For 16 crystals of three elements I give here the bulk modulus and formation energy. The values come from my own calculations with SevenNet-0, run in SevenNet 0.13.0.

| crystal | structure | bulk modulus (GPa) | formation energy (eV/atom) |
|---|---|---|---|
| Ge3Sn3N8 | Cc | 120.5 | 0.092 |
| ZnSiSb2 | P3m1 | 50.4 | 0.060 |
| RbMnH3 | cubic perovskite | 37.4 | 0.015 |
| GaIn2Sb3 | Cc | 36.7 | -0.119 |
| FeCoPt | Imm2 | 170.7 | -0.137 |
| W2MoSi6 | Immm | 215.8 | -0.468 |
| YbPdPt4 | Cmmm | 153.2 | -0.570 |
| HfVIr6 | Fm-3m | 293.1 | -0.587 |
| Ca3SnSe | Pm-3m | 48.3 | -0.926 |
| Hf4C3N | Pm-3m | 257.5 | -1.237 |
| Ti2CrN3 | Immm | 234.9 | -1.325 |
| Na3I2Cl | C2/c | 16.5 | -1.528 |
| Mg2Zn3O5 | Imm2 | 123.0 | -1.939 |
| MgGeO3 | C2/m | 113.6 | -2.178 |
| TiAlO3 | R3c | 194.5 | -2.870 |
| ZrSiO4 | F-43m | 107.4 | -3.004 |

I find the highest bulk modulus for HfVIr6 and the lowest for Na3I2Cl, at 293.1 GPa and 16.5 GPa respectively. Between bulk modulus and formation energy there is no evident link in these data. I compared the 3 crystals that contain nitrogen with the remainder. Their mean bulk modulus is 204.3 GPa, that of the others 120.0 GPa.